**Computed values for crystals with the rock-salt structure that contain selenium: density, mean nearest-neighbour distance and net spin moment per atom**

We calculated the density, mean nearest-neighbour distance and net spin moment per atom of 6 crystals with the rock-salt structure that contain selenium at the PBE level with VASP. The values are listed in the table below. The mean atomic mass is listed for reference. It was not computed. It is fixed by the formula.

| crystal | density (g/cm³) | mean atomic mass (u) | mean nearest-neighbour distance (Å) | net moment per atom (μB) |
|---|---|---|---|---|
| HoSe | 8.13 | 121.95 | 2.92 | 1.69 |
| TbSe | 7.84 | 118.95 | 2.93 | 2.78 |
| NiSe | 7.34 | 68.83 | 2.50 | 0.00 |
| EuSe | 6.77 | 115.47 | 3.05 | 3.49 |
| NdSe | 6.75 | 111.61 | 3.02 | 1.85 |
| FeSe | 6.53 | 67.41 | 2.58 | 1.62 |

Now compare mean nearest-neighbour distance and net spin moment per atom. Crystals with a larger mean nearest-neighbour distance mostly have a larger net spin moment per atom as well. This is a tendency, not a strict rule. The trend does not hold for every pair. Compare NdSe with TbSe. The mean nearest-neighbour distance of NdSe is 3.02 Å, that of TbSe is 2.93 Å. But the net spin moment per atom of NdSe is smaller, at 1.85 μB against 2.78 μB.